**A table of elastic constant C33 and elastic constant C13 for crystals of four elements**

The table lists the calculated elastic constant C33 and elastic constant C13 of 8 crystals of four elements, obtained at the SevenNet-0 level with SevenNet.

| crystal | structure | C33 (GPa) | C13 (GPa) |
|---|---|---|---|
| HfCoNiSi2 | I-4m2 | 263.7 | 151 |
| Ca2TiNbO6 | P4/mmm | 313.6 | 102 |
| Mg2Zn5CdO8 | R3m | 210.3 | 81 |
| Mg2Zn3Cd2O7 | R3m | 206.9 | 78 |
| ZrHf2TiS8 | I-42m | 141.3 | 73 |
| SmMn2AlAs | I4mm | 123.0 | 58 |
| KCo2SbAs | I4mm | 42.2 | 31 |
| Na2Li2I2O | I4/mmm | 27.0 | 15 |

No crystal in the table exceeded the elastic constant C33 of Ca2TiNbO6, which came to 313.6 GPa, and none fell below the 27.0 GPa of Na2Li2I2O. Where the elastic constant C13 was higher, the elastic constant C33 was usually higher too. One exception was HfCoNiSi2 compared with Ca2TiNbO6. Its elastic constant C13 was higher, at 151 GPa versus 102 GPa, but its elastic constant C33, at 263.7 GPa, was lower than the 313.6 GPa of Ca2TiNbO6.